Table of calculated maximum atomic spin moment and band gap on the k-point mesh: crystals of space group P2_1/c

For 18 crystals of space group P2_1/c, the maximum atomic spin moment and band gap on the k-point mesh were calculated with r2SCAN using VASP, and the results are given in the table. Prior to these calculations, the structures were relaxed with PBE+U. Gaps under 0.1 eV are given as zero.

```json
[
  {"crystal": "Co3P2O8", "max. spin moment of an atom (μB)": 2.8, "gap on the k-point mesh (eV)": 1.70},
  {"crystal": "Li6Cr2O7", "max. spin moment of an atom (μB)": 2.0, "gap on the k-point mesh (eV)": 0.39},
  {"crystal": "Ba4Fe2O7", "max. spin moment of an atom (μB)": 3.9, "gap on the k-point mesh (eV)": 1.88},
  {"crystal": "Rb2K2V2O5", "max. spin moment of an atom (μB)": 1.8, "gap on the k-point mesh (eV)": 0.76},
  {"crystal": "Y2ZnCrO6", "max. spin moment of an atom (μB)": 2.0, "gap on the k-point mesh (eV)": 0.35},
  {"crystal": "MnS2O6", "max. spin moment of an atom (μB)": 4.5, "gap on the k-point mesh (eV)": 1.34},
  {"crystal": "K2MnNiF8", "max. spin moment of an atom (μB)": 3.0, "gap on the k-point mesh (eV)": 0.92},
  {"crystal": "Li3TiV3O8", "max. spin moment of an atom (μB)": 1.8, "gap on the k-point mesh (eV)": 0.56},
  {"crystal": "Cs2RbCrO3", "max. spin moment of an atom (μB)": 2.8, "gap on the k-point mesh (eV)": 0.70},
  {"crystal": "La2VCdO6", "max. spin moment of an atom (μB)": 1.0, "gap on the k-point mesh (eV)": 0.65},
  {"crystal": "Cr3P2O8", "max. spin moment of an atom (μB)": 3.7, "gap on the k-point mesh (eV)": 0.99},
  {"crystal": "Co2PdP2O8", "max. spin moment of an atom (μB)": 2.8, "gap on the k-point mesh (eV)": 1.02},
  {"crystal": "LiNi3O2F6", "max. spin moment of an atom (μB)": 1.9, "gap on the k-point mesh (eV)": 0.22},
  {"crystal": "Ca2CoOsO6", "max. spin moment of an atom (μB)": 1.7, "gap on the k-point mesh (eV)": 0.00},
  {"crystal": "MnCrIn2O6", "max. spin moment of an atom (μB)": 3.8, "gap on the k-point mesh (eV)": 0.87},
  {"crystal": "CrNi2P2O8", "max. spin moment of an atom (μB)": 3.7, "gap on the k-point mesh (eV)": 0.69},
  {"crystal": "Cs3FeO3", "max. spin moment of an atom (μB)": 3.9, "gap on the k-point mesh (eV)": 2.12},
  {"crystal": "Zn3FeSi2O8", "max. spin moment of an atom (μB)": 3.6, "gap on the k-point mesh (eV)": 0.77}
]
```

Values of the band gap on the k-point mesh range from 0.00 eV for Ca2CoOsO6 to 2.12 eV for Cs3FeO3. A broad positive relation between maximum atomic spin moment and band gap on the k-point mesh is seen: the crystals with a larger maximum atomic spin moment mostly show a larger band gap on the k-point mesh. Counter to the trend, MnCrIn2O6 shows a band gap on the k-point mesh of 0.87 eV, which is smaller than the 1.70 eV found for Co3P2O8, even though MnCrIn2O6 has the larger maximum atomic spin moment (3.8 μB against 2.8 μB). The tendency is also broken by CrNi2P2O8 and Co2PdP2O8. The maximum atomic spin moment of CrNi2P2O8 (3.7 μB) is larger than that of Co2PdP2O8 (2.8 μB), but the band gap on the k-point mesh of CrNi2P2O8 (0.69 eV) is smaller than the 1.02 eV reported for Co2PdP2O8. Averaged over the 3 crystals that contain iron, the band gap on the k-point mesh is 1.59 eV. For the other crystals, the average is 0.74 eV.